## Transverse speed of sound, bulk modulus and elastic constant C44 of crystals that contain caesium

We used the unnamed code with r2SCAN to calculate the transverse speed of sound, bulk modulus and elastic constant C44 of 10 crystals that contain caesium. The table shows the values.

| crystal | structure | transverse speed of sound (km/s) | bulk modulus (GPa) | C44 (GPa) |
|---|---|---|---|---|
| Cs2InBiBr6 | Fm-3m | 1.3 | 16 | 3.4 |
| CsPbI3 | cubic perovskite | 1.3 | 17 | 4.2 |
| CsPbBr3 | cubic perovskite | 1.4 | 21 | 4.8 |
| CsPbCl3 | cubic perovskite | 1.6 | 25 | 5.4 |
| CsSnBr3 | cubic perovskite | 1.6 | 22 | 5.6 |
| CsRbBr2 | P4/mmm | 1.5 | 16 | 7.3 |
| Cs2SnCl6 | Fm-3m | 1.4 | 12 | 7.9 |
| CsClO3 | R3m | 1.6 | 18 | 9.9 |
| ThCs2F6 | P-62m | 1.8 | 45 | 13.7 |
| CsScMo2O8 | P-3m1 | 2.4 | 30 | 16.8 |

Where the transverse speed of sound is higher, the elastic constant C44 is usually higher too. An exception is CsPbCl3. Its transverse speed of sound is higher than that of Cs2SnCl6 (1.6 km/s against 1.4 km/s), but its elastic constant C44 is lower: 5.4 GPa against 7.9 GPa. The series CsPbCl3 1.6 km/s, CsPbBr3 1.4 km/s, CsPbI3 1.3 km/s shows a transverse speed of sound that falls with each step down the group.